## Density and shear modulus of crystals of four elements

The density and shear modulus of 7 crystals of four elements follow. They were calculated with SIESTA, using AM05.

| crystal | density (g/cm³) | shear modulus (GPa) |
|---|---|---|
| K4HgAsP (R3m) | 3.0 | 9.10 |
| KBaI2Br (P4/mmm) | 3.1 | 4.76 |
| InCd2AgSe4 (I-42m) | 5.6 | 14.55 |
| LiLaCdSb2 (Pmmm) | 6.5 | 27.21 |
| ZnCdSn2O6 (R3) | 6.9 | 44.86 |
| TlBiTeSe (C2/m) | 8.0 | 19.92 |
| TaAg2SbO6 (R-3) | 8.4 | 70.24 |

The density and the shear modulus tend to rise together. A higher density usually comes with a higher shear modulus. Not every pair fits. For KBaI2Br the density is 3.1 g/cm³ and the shear modulus is 4.76 GPa. For K4HgAsP they are 3.0 g/cm³ and 9.10 GPa. The shear modulus of KBaI2Br is lower, although its density is higher. The density ranges from 3.0 g/cm³ for K4HgAsP to 8.4 g/cm³ for TaAg2SbO6.